This table holds calculated values, not measured ones: the band gap and mean nearest-neighbour distance of 11 crystals of four elements, obtained with BLYP in Quantum ESPRESSO 7.5. The mean atomic mass is given by the formula and does not depend on the calculations. I expect the band gaps from BLYP to be smaller than measured ones, as they usually are.

| crystal | structure | band gap (eV) | mean atomic mass (u) | mean nearest-neighbour distance (Å) |
|---|---|---|---|---|
| NaScTeS | R3m | 0.8 | 56.9 | 2.829 |
| Cd3HgSeS3 | P3m1 | 0.0 | 89.1 | 2.646 |
| ZnCd3SeS3 | P3m1 | 0.8 | 72.2 | 2.553 |
| BaSrHf2O6 | I-42m | 3.9 | 67.8 | 2.249 |
| HfTi2CN2 | P-3m1 | 0.0 | 52.4 | 2.196 |
| Mg2HfTiO6 | Fm-3m | 1.2 | 37.1 | 2.128 |
| GaInCu2O4 | P-3m1 | 0.3 | 47.0 | 1.944 |
| ScGaCu2O4 | P-3m1 | 0.8 | 38.2 | 1.930 |
| AlGaCu2O4 | P-3m1 | 1.2 | 36.0 | 1.921 |
| LaNbGe2O8 | I-4m2 | 2.4 | 42.1 | 1.880 |
| LaNbSi2O8 | I-4m2 | 2.2 | 34.7 | 1.767 |

A higher mean atomic mass usually goes with a larger mean nearest-neighbour distance here. Compare ZnCd3SeS3 with NaScTeS. Although ZnCd3SeS3 has the higher mean atomic mass, 72.2 u against 56.9 u, its mean nearest-neighbour distance of 2.553 Å is smaller than that of NaScTeS, 2.829 Å. Of all the crystals here, NaScTeS has the largest mean nearest-neighbour distance (2.829 Å), while LaNbSi2O8 has the smallest (1.767 Å).